Outward shift of the neighbours, defect formation energy and maximum shift of a host atom in point defects in crystals that contain arsenic

Below are outward shift of the neighbours, defect formation energy and maximum shift of a host atom for 10 point defects in crystals that contain arsenic. The values come from PET-OMat-S calculations run in UPET.

\begin{tabular}{lrrrrr}
\hline
crystal & crystal structure & defect & mean outward shift of neighbours (Å) & defect formation energy (eV) & max. shift of a host atom (Å) \\
\hline
AlGaSbAs & Pm & As-on-Sb antisite (site 3 of 4), cell of 32 atoms & -0.12 & -0.4 & 0.165 \\
Ga3AlAs4 & Pmm2 & Al-on-Ga antisite (site 2 of 2), cell of 32 atoms & -0.01 & -0.3 & 0.009 \\
Ca3As2P & P-62m & As-on-P antisite, cell of 36 atoms & 0.06 & 0.1 & 0.062 \\
AlIn2SbAs2 & P3m1 & Al-on-Sb antisite, cell of 24 atoms & -0.11 & 1.1 & 0.151 \\
AlInSbAs & Pmm2 & Sb-on-Al antisite, cell of 32 atoms & 0.24 & 1.5 & 0.367 \\
Ca4In4SbAs3 & R3m & Sb-on-Ca antisite (site 1 of 2), cell of 24 atoms & 0.01 & 2.6 & 0.231 \\
GaAlAs2 & Pmc2\_1 & Al vacancy, cell of 31 atoms & -0.19 & 3.7 & 0.210 \\
Al3As2P & Cm & Al vacancy (site 4 of 6), cell of 35 atoms & -0.11 & 4.3 & 0.192 \\
Al3In2As3P2 & R3m & Al vacancy (next to 1 As and 3 P), cell of 29 atoms & 0.03 & 4.3 & 0.263 \\
TbCuAs2 & P4/nmm & Tb vacancy, cell of 31 atoms & -0.03 & 4.6 & 0.060 \\
\hline
\end{tabular}

0.24 Å for the Sb-on-Al antisite in AlInSbAs is the largest outward shift of the neighbours listed. The smallest is −0.19 Å, for the Al vacancy in GaAlAs2. In this table, outward shift of the neighbours and maximum shift of a host atom show no clear relation. Split the table into the 3 crystals that contain gallium and the rest. The mean outward shift of the neighbours is −0.11 Å in the first group and 0.01 Å in the second. The defects are neutral. Their energies refer to atoms exchanged with the pure elements.